Calculated values of the lattice parameter b and mean nearest-neighbour distance for 8 crystals of space group P2/m are summarized below. The calculations used PBE+D3(BJ) as implemented in Quantum ESPRESSO.

```
crystal	b (Å)	mean nearest-neighbour distance (Å)
MgZnH4O4	3.1825	1.195
GeSnS4	3.5412	2.463
NaGaH4O4	3.2184	1.211
GaCuH4O4	3.1594	1.204
GeSn3S8	3.6068	2.514
ZnCdCl4	3.7007	2.509
InCuCl4	3.7173	2.527
GaAgH4O4	3.1718	1.226
```

The lattice parameter b and the mean nearest-neighbour distance broadly rise together: a larger lattice parameter b usually goes with a larger mean nearest-neighbour distance. Compared with GaCuH4O4, MgZnH4O4 has a larger lattice parameter b (3.1825 Å versus 3.1594 Å) but a mean nearest-neighbour distance that is smaller (1.195 Å versus 1.204 Å), contrary to the general tendency.